## Point defects in crystals that contain bromine: maximum atomic spin moment and maximum gap near the Fermi level

The table below lists the maximum atomic spin moment and maximum gap near the Fermi level of 16 point defects in crystals that contain bromine, all calculated with HSE06@PBE in GPAW. We did not relax the structures with the same method: that step had already been done with r2SCAN.

```
crystal	crystal structure	defect	max. spin moment of an atom (μB)	max. gap near the Fermi level (eV)
Cs2PtBr6	Fm-3m	Br vacancy, cell of 35 atoms	0.42	1.51
CaBr2	P4_2/mnm	Br vacancy, cell of 23 atoms	0.03	3.69
Li3BrCl2	Immm	S-doped, cell of 30 atoms	0.39	4.37
KBr	CsCl type	H interstitial, cell of 33 atoms	0.20	2.71
K2BrClO6	R3m	Se-doped, cell of 40 atoms	0.13	3.57
BaBrF	P4/nmm	Se-doped, cell of 24 atoms	0.34	3.50
Li6BrClO2	P4/mmm	Br vacancy, cell of 39 atoms	0.01	3.07
SrHBr	P4/nmm	H vacancy, cell of 23 atoms	0.04	3.05
Mg4AsBr3Cl2	P-62m	Mg vacancy (next to 2 As and 3 Br), cell of 29 atoms	0.28	1.93
LiBr	rock salt	Br vacancy, cell of 53 atoms	0.01	3.76
CsCdBr3	P6_3/mmc	In-doped, cell of 30 atoms	0.23	2.14
Sr2BrN	R-3m	C-doped, cell of 28 atoms	0.20	1.39
BaBr2	Pnma	Se-doped, cell of 24 atoms	0.34	2.75
Ca2Br3Cl	Pm	Bi-doped, cell of 24 atoms	0.32	2.46
SrBrF	P4/nmm	S-doped, cell of 24 atoms	0.44	3.72
Rb2TeBr6	Fm-3m	Br vacancy, cell of 35 atoms	0.27	1.28
```

Knowing the maximum gap near the Fermi level of a crystal in this table tells us little about its maximum atomic spin moment.